Films with (11-20) faces that contain palladium and their calculated work function and net spin moment per atom

The table below lists the work function and net spin moment per atom of 6 films with (11-20) faces that contain palladium, all calculated with PBE in Quantum ESPRESSO.

| crystal | crystal structure | film | work function (eV) | net moment per atom (μB) |
|---|---|---|---|---|
| FePd(11-20) | WC type | 5.4 Å | 4.36 | 1.699 |
| Co2Pd(11-20) | CdI2 type | 5.3 Å | 4.44 | 1.344 |
| CoPd(11-20) | R-3m | 6.7 Å | 4.51 | 1.145 |
| CoNiPd(11-20) | P3m1 | 6.6 Å | 4.53 | 1.020 |
| Ni2Pd(11-20) | – | 8 Å, Pd at the surface | 4.85 | 0.590 |
| NiPd(11-20) | WC type | 4.1 Å | 4.67 | 0.577 |

The largest net spin moment per atom in the table belongs to FePd(11-20) (1.699 μB), the smallest to NiPd(11-20) (0.577 μB). Crystals with a larger net spin moment per atom tend to have a smaller work function, although the trend is not without exceptions. Ni2Pd(11-20) and NiPd(11-20) show that the rule can fail. The net spin moment per atom is larger for Ni2Pd(11-20) (0.590 μB) than for NiPd(11-20) (0.577 μB), whereas the work function is larger for Ni2Pd(11-20) (4.85 eV) than for NiPd(11-20) (4.67 eV).